**Gallium-doped crystals and their change in volume per atom and distance to the site's neighbours**

What follows is a table of 8 gallium-doped crystals with their change in volume per atom and distance to the site's neighbours. None of the values is measured. All were calculated at the GFN1-xTB level using tblite.

| crystal | crystal structure | defect | change in volume (%) | mean distance to neighbours (Å) |
|---|---|---|---|---|
| Ti | hcp | Ga-doped, cell of 36 atoms | −1.202 | 2.9619 |
| Si7Sn | R3 | Ga-doped, cell of 32 atoms | 0.812 | 2.5934 |
| Al8BiAs7 | Pmm2 | Ga-doped, cell of 32 atoms | 0.587 | 2.5500 |
| Si3Ge5 | P3m1 | Ga-doped, cell of 72 atoms | 0.225 | 2.5309 |
| SiGe3 | P3m1 | Ga-doped, cell of 32 atoms | 0.704 | 2.5100 |
| SiSn | zinc blende | Ga-doped, cell of 32 atoms | −0.968 | 2.4713 |
| BAs | zinc blende | Ga-doped, cell of 32 atoms | 4.629 | 2.2946 |
| TiN | rock salt | Ga-doped, cell of 32 atoms | −2.060 | 2.1275 |

The largest distance to the site's neighbours in the table belongs to Ga-doped Ti, at 2.9619 Å, and the smallest to Ga-doped TiN, at 2.1275 Å. The distance to the site's neighbours and the change in volume per atom do not appear to be connected in any evident way here.